# Lead-doped crystals: distance to the site's neighbours, change in volume per atom and substitution energy

The table lists the distance to the site's neighbours, change in volume per atom and substitution energy of 8 lead-doped crystals. All values were calculated with PET-OMat-S in UPET 0.3.1.

| crystal | crystal structure | defect | mean distance to neighbours (Å) | change in volume (%) | substitution energy (eV) |
|---|---|---|---|---|---|
| ScInO3 | R3c | Pb-doped, cell of 40 atoms | 2.3725 | 1.329 | 2.2 |
| Na2TaO3 | C2/m | Pb-doped, cell of 36 atoms | 2.5110 | 3.538 | 4.1 |
| Y3InN4 | I4/mmm | Pb-doped, cell of 32 atoms | 2.5279 | 1.431 | 1.2 |
| Ti4Bi2O11 | C2/m | Pb-doped, cell of 34 atoms | 2.5454 | 0.673 | 0.8 |
| TiS | WC type | Pb-doped, cell of 36 atoms | 2.7072 | 3.987 | 5.0 |
| MgCuP | Pnma | Pb-doped, cell of 24 atoms | 2.7861 | 9.369 | 3.2 |
| Al3CuPt | P-3m1 | Pb-doped, cell of 30 atoms | 2.9344 | 2.844 | 2.5 |
| InAlSb2 | R3m | Pb-doped, cell of 28 atoms | 2.9598 | 1.171 | 0.8 |

Pb-doped MgCuP has the largest change in volume per atom of the table, 9.369 %. Pb-doped Ti4Bi2O11 has the smallest, 0.673 %. Crystals with a higher substitution energy mostly have a larger change in volume per atom as well. Pb-doped ScInO3 and Pb-doped Y3InN4 go against this tendency. Pb-doped ScInO3 has the higher substitution energy, 2.2 eV against 1.2 eV. Yet its change in volume per atom is smaller, 1.329 % against 1.431 %. Taken together, the 3 crystals that contain indium average 1.310 % in change in volume per atom. The remaining crystals average 4.082 %.